Surface energy and mean nearest-neighbour distance for a set of films with (111) faces

The entries in the table are the surface energy and mean nearest-neighbour distance of 8 films with (111) faces, computed with PET-MAD-S 1.6+D3(BJ) in UPET 0.3.1.

| crystal | crystal structure | film | surface energy (J/m²) | mean nearest-neighbour distance (Å) |
|---|---|---|---|---|
| Cs2SnI6(111) | Fm-3m | 20.0 Å | 0.14 | 3.1311 |
| CaCl2(111) | fluorite | 7.6 Å | 0.32 | 2.8883 |
| Cs2SnBr6(111) | Fm-3m | 12.5 Å | 0.15 | 2.8753 |
| Li2Te(111) | antifluorite | 7.4 Å | 0.39 | 2.7385 |
| Mg2Ge(111) | antifluorite | 14.8 Å | 0.87 | 2.7194 |
| SrF2(111) | fluorite | 13.5 Å | 0.55 | 2.4837 |
| Li2S(111) | antifluorite | 16.4 Å | 0.60 | 2.4259 |
| Ag2O(111) | Pn-3m | 10.9 Å | 0.83 | 2.0516 |

Of the crystals listed, Cs2SnI6(111) has the largest mean nearest-neighbour distance, 3.1311 Å, and Ag2O(111) the smallest, 2.0516 Å. On the whole, the mean nearest-neighbour distance is smaller where the surface energy is higher. The trend does not hold for Mg2Ge(111) and Li2S(111). With 0.87 J/m², Mg2Ge(111) has the higher surface energy (against 0.60 J/m² for Li2S(111)), but its mean nearest-neighbour distance is larger: 2.7194 Å against 2.4259 Å.